The table lists the change in volume per atom and distance to the site's neighbours of 20 boron-doped crystals, all calculated with PET-OMAD-S in UPET.

```
crystal    crystal structure                                                               defect  change in volume (%)  mean distance to neighbours (Å)
SiGe3                 Pmn2_1                                            B-doped, cell of 32 atoms                -2.833                            2.113
Ag                       hcp                                            B-doped, cell of 36 atoms                 0.236                            2.956
Si4Ge3                  Imm2                                            B-doped, cell of 28 atoms                -3.243                            2.076
Al3Cu                   C2/m                                            B-doped, cell of 36 atoms                -0.131                            2.689
MoSiC2                  P3m1                                            B-doped, cell of 32 atoms                -2.044                            1.742
Si11Pb                  P3m1                                            B-doped, cell of 48 atoms                -1.923                            2.103
NbC                   I4/mmm   B-doped, +1.6% biaxial strain in the (001) plane, cell of 32 atoms                 0.256                            2.282
Si3Ge5                    Cm                                            B-doped, cell of 32 atoms                -2.807                            2.116
Zr3TiC4                Pm-3m                                            B-doped, cell of 32 atoms                 0.760                            2.336
Si3C                    C2/m                                            B-doped, cell of 32 atoms                 0.650                            1.673
BeAg2SiS4                I-4                                            B-doped, cell of 40 atoms                -2.170                            1.938
Zn3Ga2Se6                 R3                                            B-doped, cell of 33 atoms                -2.873                            2.111
Ge11Sn                  P3m1                                            B-doped, cell of 48 atoms                -2.298                            2.161
Si6GeC5                 P31m                                            B-doped, cell of 36 atoms                 1.051                            1.940
Si3Ge2                  R-3m                                            B-doped, cell of 30 atoms                -2.840                            2.112
Si8GeC3                 P3m1                                            B-doped, cell of 36 atoms                 0.750                            2.051
WC                   WC type  B-doped, −1.5% biaxial strain in the (0001) plane, cell of 36 atoms                 0.293                            2.199
WMoC2                  P-3m1                                            B-doped, cell of 36 atoms                 0.488                            2.231
Ge                       R-3                                            B-doped, cell of 32 atoms                -3.155                            2.136
TaNbCN                  P3m1                                            B-doped, cell of 36 atoms                 0.959                            2.277
```

B-doped Si6GeC5 has the largest change in volume per atom in the table, 1.051 %, and B-doped Si4Ge3 has the smallest change in volume per atom, -3.243 %. The distance to the site's neighbours does not follow the change in volume per atom in any clear way across these crystals.